Volume per atom, longitudinal speed of sound and Poisson's ratio calculated for crystals of space group Pmm2

Calculated values of the volume per atom, longitudinal speed of sound and Poisson's ratio are reported for 10 crystals of space group Pmm2. All calculations were performed with MACE at the MACE-MPA-0 level.

```
crystal      volume per atom (Å³)  longitudinal speed of sound (km/s)  Poisson's ratio
VWCN                         9.61                               6.535             0.32
NaLiTa2O6                   12.75                               6.127             0.29
MnCoNi6                     11.17                               5.855             0.31
Ca2ScTaO6                   13.61                               5.840             0.30
Nb3Co3Ru5Mo                 14.28                               5.648             0.35
FeCo2Pt                     12.65                               4.833             0.34
TaPtIrW                     15.69                               4.770             0.33
Ni2AgAu                     14.66                               3.973             0.35
Cu2AgSn                     16.18                               3.648             0.37
ZnCd3Te2SeS                 30.50                               3.491             0.34
```

The upper end of the volume per atom range is occupied by ZnCd3Te2SeS (30.50 Å³) and the lower end by VWCN (9.61 Å³). A broad inverse correlation between volume per atom and longitudinal speed of sound is observed, with a larger volume per atom mostly going together with a lower longitudinal speed of sound. This tendency is not followed by Ca2ScTaO6 and FeCo2Pt. Although the volume per atom of Ca2ScTaO6 is larger (13.61 Å³ against 12.65 Å³), its longitudinal speed of sound of 5.840 km/s is higher than the 4.833 km/s of FeCo2Pt. Similar volumes per atom are obtained for NaLiTa2O6 and FeCo2Pt (12.75 Å³ against 12.65 Å³), whereas their longitudinal speeds of sound are clearly distinct (6.127 km/s against 4.833 km/s).